# Summary of lattice parameter c, mean nearest-neighbour distance, density and density of states near the Fermi level for crystals of space group P-3m1 that contain gold

Below are 6 crystals of space group P-3m1 that contain gold. Their lattice parameter c, mean nearest-neighbour distance, density and density of states near the Fermi level were calculated using vdW-DF-cx as implemented in SIESTA.

```
crystal  c (Å)  mean nearest-neighbour distance (Å)  density (g/cm³)  DOS within 0.2 eV of the Fermi level (states/eV per atom)
AgAuSn2   5.59                                2.829             9.71                                                      0.366
CdAuSn2   5.62                                2.846             9.00                                                      0.347
AuPdSn2   5.65                                2.778            10.40                                                      0.355
In2Au3    5.67                                2.808            12.87                                                      0.265
InAuSn2   5.99                                2.898             8.65                                                      0.367
AuSn2Sb   6.47                                2.939             8.61                                                      0.461
```

On the whole, the density is lower where the density of states near the Fermi level is higher. The tendency does not hold for AgAuSn2 against CdAuSn2: the density of states near the Fermi level is higher for AgAuSn2 (0.366 states/eV per atom against 0.347 states/eV per atom), whereas its density is higher (9.71 g/cm³ against 9.00 g/cm³).